For 6 crystals that contain aluminium, the table gives the formation energy and volume per atom as calculated with r2SCAN in the unnamed plane-wave code. The mean atomic mass is not a calculated result. It follows from the formula.

```
crystal	formation energy (eV/atom)	mean atomic mass (u)	volume per atom (Å³)
Al4CuIr (I422)	-0.44	60.6	15.003
AlNiCu2 (F-43m)	-0.27	53.2	11.652
TiAl5Ru6 (Cmmm)	-0.77	65.8	13.461
LaAl3Hg (I4mm)	-0.45	84.1	21.810
NbMnAlCo (F-43m)	-0.27	58.4	12.893
AlIn5SbAs3P2 (P1)	-0.38	84.1	27.524
```

- A larger volume per atom generally goes with a higher mean atomic mass.
- An exception: Al4CuIr, with a larger volume per atom than TiAl5Ru6 (15.003 Å³ against 13.461 Å³), has a mean atomic mass of 60.6 u, which is lower than the 65.8 u of TiAl5Ru6.
- In the table, AlIn5SbAs3P2 has the largest volume per atom, at 27.524 Å³, and AlNiCu2 has the smallest volume per atom, at 11.652 Å³.